So far, 6 crystals with the half-Heusler structure have been calculated with PBEsol+D3(BJ) in GPAW, and their density, minimum direct gap and lattice parameter a are listed in the table. Only the mean atomic mass does not come from the calculations, since it follows directly from the formula.

<table>
<tr><th>crystal</th><th>density (g/cm³)</th><th>mean atomic mass (u)</th><th>minimum direct gap (eV)</th><th>a (Å)</th></tr>
<tr><td>KAlSi</td><td>2.219</td><td>31</td><td>0.615</td><td>6.56</td></tr>
<tr><td>NaAlSi</td><td>2.211</td><td>26</td><td>1.504</td><td>6.17</td></tr>
<tr><td>LiZnP</td><td>3.903</td><td>34</td><td>1.844</td><td>5.60</td></tr>
<tr><td>LiInC</td><td>5.974</td><td>45</td><td>0.274</td><td>5.30</td></tr>
<tr><td>LiGaC</td><td>4.892</td><td>30</td><td>1.939</td><td>4.94</td></tr>
<tr><td>LiAlC</td><td>2.652</td><td>15</td><td>3.389</td><td>4.86</td></tr>
</table>

Among these crystals, KAlSi has the largest lattice parameter a (6.56 Å) and LiAlC the smallest (4.86 Å). As a rule, a larger lattice parameter a goes along with a smaller minimum direct gap in this table. The trend does not hold for NaAlSi and LiInC. Although NaAlSi has the larger lattice parameter a (6.17 Å against 5.30 Å), its minimum direct gap is larger: 1.504 eV against 0.274 eV. Along LiAlC 4.86 Å, LiGaC 4.94 Å, LiInC 5.30 Å, one element is replaced by the next one down its group, and the lattice parameter a goes up at each step.